For 14 point defects in crystals that contain copper, the substitution energy, maximum gap near the Fermi level and distance to the site's neighbours were calculated with r2SCAN in the unnamed plane-wave code and are given in the table.

```
crystal,crystal structure,defect,substitution energy (eV),max. gap near the Fermi level (eV),mean distance to neighbours (Å)
YCuO2,R-3m,"La-doped, cell of 28 atoms",0.60,2.90,2.42
CuBSe2,I-42d,"S-doped, cell of 32 atoms",-0.47,1.70,1.96
CdCu2SiS4,Pmn2_1,"Ge-doped, cell of 32 atoms",0.98,1.25,2.24
AlCuSe2,I-42d,"Br-doped, cell of 32 atoms",2.05,0.91,3.15
HfCu2Se3,C2/m,"I-doped, cell of 24 atoms",1.79,0.88,2.97
GaCuTe2,I-42d,"Zn-doped, cell of 32 atoms",0.03,0.78,2.63
Cu2GeO4,I4_1/amd,"Ga-doped, cell of 28 atoms",0.61,0.65,1.86
LaYCuAuO4,P-6m2,"Mn-doped, cell of 48 atoms",-0.45,0.61,1.84
InCuO2,C2/m,"Cd-doped, +0.75% biaxial strain in the (11-20) plane, cell of 36 atoms",0.24,0.52,2.12
Cu3PSe4,Pmn2_1,"Si-doped, cell of 32 atoms",-1.28,0.45,2.30
Ga3InCu4O8,P2/m,"Hg-doped, cell of 32 atoms",1.80,0.42,2.16
In4CuAg3Te8,P-4,"Tl-doped, cell of 32 atoms",0.84,0.28,2.90
Cu3N,ReO3 type,"Ag-doped, cell of 32 atoms",0.82,0.25,2.06
CdCu2GeSe4,I-42m,"P-doped, cell of 32 atoms",0.90,0.22,2.31
```

The table shows no clear relation between the maximum gap near the Fermi level and the distance to the site's neighbours. The values of maximum gap near the Fermi level span from 2.90 eV for La-doped YCuO2 down to 0.22 eV for P-doped CdCu2GeSe4.

Defect energies are computed for neutral defects. The atoms involved are exchanged with the pure elements.